## Computed density and lattice parameter a: crystals with the fcc structure

In this example we computed the density and lattice parameter a of 10 crystals with the fcc structure. Every calculation used PBEsol and was run in the unnamed plane-wave code.

| crystal | density (g/cm³) | a (Å) |
|---|---|---|
| Al | 2.8 | 4.014 |
| Sc | 3.2 | 4.553 |
| Pd | 12.1 | 3.876 |
| Ni | 9.4 | 3.463 |
| Os | 22.7 | 3.821 |
| Ir | 22.7 | 3.830 |
| Sr | 2.8 | 5.923 |
| Ag | 10.8 | 4.054 |
| Zr | 6.8 | 4.466 |
| Ca | 1.6 | 5.455 |

The density and the lattice parameter a tended to move in opposite directions. Crystals whose density was higher mostly had a lattice parameter a that was smaller. Not all crystals followed this. Compared with Ni, Pd had a higher density, 12.1 g/cm³ against 9.4 g/cm³, and still a larger lattice parameter a, 3.876 Å against 3.463 Å. The lattice parameter a was largest for Sr at 5.923 Å and smallest for Ni at 3.463 Å.